# Computed refractive index at 589 nm with excitons and energy of the first bright exciton for crystals of two elements

The following table gives refractive index at 589 nm with excitons and energy of the first bright exciton for 8 crystals of two elements. The values were obtained with HSE06+BSE, as implemented in VASP. Before these calculations, all structures had been relaxed with r2SCAN+rVV10.

| crystal | structure | refractive index at 589 nm, with excitons | first bright exciton (eV) |
|---|---|---|---|
| BN | wurtzite | 2.164 | 9.391 |
| BN | R3m | 2.207 | 5.184 |
| BN | P6_3/mmc | 2.183 | 5.225 |
| AlS | R-3m | 2.672 | 2.847 |
| MoO3 | Pnma | 2.491 | 2.981 |
| BN | zinc blende | 2.197 | 9.977 |
| MoO3 | P2_1/m | 2.489 | 2.947 |
| BS | R-3m | 2.660 | 3.798 |

As a tendency, the refractive index at 589 nm with excitons is lower for the crystals with a higher energy of the first bright exciton. BS does not follow this tendency: its energy of the first bright exciton is higher than that of MoO3 (P2_1/m) (3.798 eV compared with 2.947 eV), yet its refractive index at 589 nm with excitons is higher (2.660 compared with 2.489). Of the crystals in the table, 4 contain nitrogen. Their mean energy of the first bright exciton is 7.444 eV, while the others average 3.143 eV.